**Results for surface energy and mean nearest-neighbour distance of films that contain niobium**

The table lists the surface energy and mean nearest-neighbour distance of 12 films that contain niobium, as calculated with PET-OMat-S in UPET.

```
crystal         crystal structure    film  surface energy (J/m²)  mean nearest-neighbour distance (Å)
NbSn2(010)                   Fddd   4.9 Å                  0.990                               2.7900
NbVAs4(010)                    Cm  10.1 Å                  1.363                               2.5587
NbWMo(010)                   Fmm2   6.8 Å                  2.772                               2.7249
Ti4NbN5(001)                 Immm  15.2 Å                  2.497                               2.0720
Zr2NbN3(10-10)              P-3m1  11.1 Å                  2.155                               2.1643
NbAs2(110)                 I4/mmm   4.8 Å                  0.779                               2.6812
NbAl2Ru3(010)                Cmmm  12.7 Å                  2.095                               2.6255
TiNbO4(100)                 I-4m2   7.8 Å                  0.604                               1.9189
NbCrGe(10-10)               P-62m  11.6 Å                  2.288                               2.5271
ZrNbCN(110)                P4/mmm   9.1 Å                  1.060                               2.2021
NbAs(110)                  I4_1md   7.3 Å                  1.853                               2.5771
Ta5NbN6(10-10)              P-62m  13.5 Å                  2.816                               2.0631
```

In this set, the surface energy and the mean nearest-neighbour distance appear to be unrelated. Although NbWMo(010) and Ta5NbN6(10-10) have almost equal surface energies (2.772 J/m² and 2.816 J/m²), their mean nearest-neighbour distances are clearly different, at 2.7249 Å and 2.0631 Å.